Calculated with TASK in GPAW, the minimum direct gaps of 9 crystals that contain zinc are collected in the table below. Relaxation of the crystal structures had been carried out with HSE06 beforehand. Mean atomic mass in the table comes from the chemical formula, not from the calculations.

| crystal | minimum direct gap (eV) | mean atomic mass (u) |
|---|---|---|
| ZnGeO3 (R-3) | 4.30 | 37.2 |
| ZnS (wurtzite) | 3.83 | 48.7 |
| ZnO2 (Pa-3) | 3.83 | 32.5 |
| ZnAg2SiS4 (I-4) | 3.23 | 54.7 |
| ZnGeP2 (I-42d) | 2.19 | 50.0 |
| ZnSnPbSe3 (P3m1) | 2.13 | 104.7 |
| Zn2InCuS4 (I-42m) | 1.84 | 54.7 |
| ZnCu2SiTe4 (I-42m) | 1.07 | 91.4 |
| ZnCu2GeSe2S2 (C2) | 0.91 | 60.9 |

Of all entries, ZnGeO3 has the largest minimum direct gap at 4.30 eV, while ZnCu2GeSe2S2 has the smallest at 0.91 eV. Where minimum direct gap is larger, mean atomic mass is usually lower. One exception: ZnSnPbSe3 has the larger minimum direct gap (2.13 eV against 0.91 eV for ZnCu2GeSe2S2), yet its mean atomic mass (104.7 u) is higher than that of ZnCu2GeSe2S2 (60.9 u). For the 3 entries that contain copper, the mean minimum direct gap comes to 1.27 eV. For the rest it is 3.25 eV.